**Density of states near the Fermi level and maximum atomic spin moment of point defects in crystals that contain cobalt**

The density of states near the Fermi level and maximum atomic spin moment in this table were calculated for 17 point defects in crystals that contain cobalt with LDA. The calculations were run in the unnamed code.

| crystal | crystal structure | defect | DOS within 0.4 eV of the Fermi level (states/eV per atom) | max. spin moment of an atom (μB) |
|---|---|---|---|---|
| MnGaCo2 | Heusler | Pb-doped, cell of 32 atoms | 0.677 | 2.687 |
| Co2B | I4/mcm | Al-doped, cell of 24 atoms | 1.129 | 0.852 |
| CoNiCu2 | P4mm | Ir-doped, −3.6% biaxial strain in the (001) plane, cell of 36 atoms | 0.877 | 1.559 |
| Co | fcc | H interstitial, cell of 28 atoms | 1.193 | 1.643 |
| MnCoNi3Pt3 | P-4m2 | Pt-on-Co antisite, cell of 32 atoms | 1.351 | 2.867 |
| FeCoO4 | – | V-doped, sheet, cell of 36 atoms | 0.661 | 1.725 |
| CoO | R-3m | O interstitial, cell of 29 atoms | 0.761 | 2.123 |
| Co2Ni2Pd | I4mm | Ag-doped, cell of 25 atoms | 1.213 | 1.714 |
| Co3Pd | Pmm2 | 8.33% Cu | 0.975 | 1.735 |
| Fe3CoNiPt | P3m1 | Co-on-Fe antisite (next to 3 Co, 6 Fe, 3 Ni and 2 Pt), cell of 36 atoms | 0.962 | 2.530 |
| Fe3CoB2 | Fmm2 | B vacancy, +1.6% biaxial strain in the (010) plane, cell of 23 atoms | 0.935 | 1.853 |
| CoSi | CsCl type | Mn-doped, cell of 32 atoms | 0.766 | 0.484 |
| Ti4Co7Ge6 | Im-3m | Co-on-Ti antisite, cell of 34 atoms | 0.697 | 0.841 |
| FeCo2Pt | C2/m | 8.33% Ni | 1.182 | 2.406 |
| Fe3CoNi8 | P2/m | Fe-on-Ni antisite (site 2 of 5), cell of 24 atoms | 0.908 | 2.632 |
| Fe2Co3Ni3 | P-4m2 | O interstitial, cell of 33 atoms | 1.030 | 2.532 |
| GdCo3B2 | P6/mmm | C-doped, cell of 36 atoms | 0.521 | 6.875 |

In this table, the density of states near the Fermi level and the maximum atomic spin moment show no clear relation to each other. The 3 crystals that contain boron have a mean maximum atomic spin moment of 3.193 μB, and the others one of 1.963 μB.